What follows is a table of 9 crystals of space group I4/mmm with their elastic constant C33, elastic constant C44 and Poisson's ratio, each value calculated with PBEsol in the unnamed code.

```json
[
  {"crystal": "Ga7In", "C33 (GPa)": 69.43, "C44 (GPa)": 8.00, "Poisson's ratio": 0.41},
  {"crystal": "AlCuPd2", "C33 (GPa)": 209.61, "C44 (GPa)": 101.34, "Poisson's ratio": 0.34},
  {"crystal": "Nb8Sn", "C33 (GPa)": 245.98, "C44 (GPa)": 51.06, "Poisson's ratio": 0.39},
  {"crystal": "Ce2CuO4", "C33 (GPa)": 258.42, "C44 (GPa)": 40.55, "Poisson's ratio": 0.32},
  {"crystal": "Y2CuO4", "C33 (GPa)": 258.60, "C44 (GPa)": 29.64, "Poisson's ratio": 0.32},
  {"crystal": "Nb2Mo", "C33 (GPa)": 325.11, "C44 (GPa)": 42.12, "Poisson's ratio": 0.37},
  {"crystal": "Al4CoNiRu2", "C33 (GPa)": 333.14, "C44 (GPa)": 124.29, "Poisson's ratio": 0.26},
  {"crystal": "Sc2InN3", "C33 (GPa)": 336.54, "C44 (GPa)": 138.05, "Poisson's ratio": 0.23},
  {"crystal": "Sc2AlN3", "C33 (GPa)": 407.84, "C44 (GPa)": 183.20, "Poisson's ratio": 0.19}
]
```

The highest Poisson's ratio belongs to Ga7In and the lowest Poisson's ratio belongs to Sc2AlN3, with values of 0.41 and 0.19. The elastic constant C33 tends to move opposite to the Poisson's ratio, in the sense that crystals whose Poisson's ratio is higher mostly have a lower elastic constant C33. An example that does not follow the pattern is Nb2Mo, whose Poisson's ratio of 0.37 exceeds the 0.32 of Ce2CuO4, while the elastic constant C33 of Nb2Mo (325.11 GPa) is higher than that of Ce2CuO4 (258.42 GPa).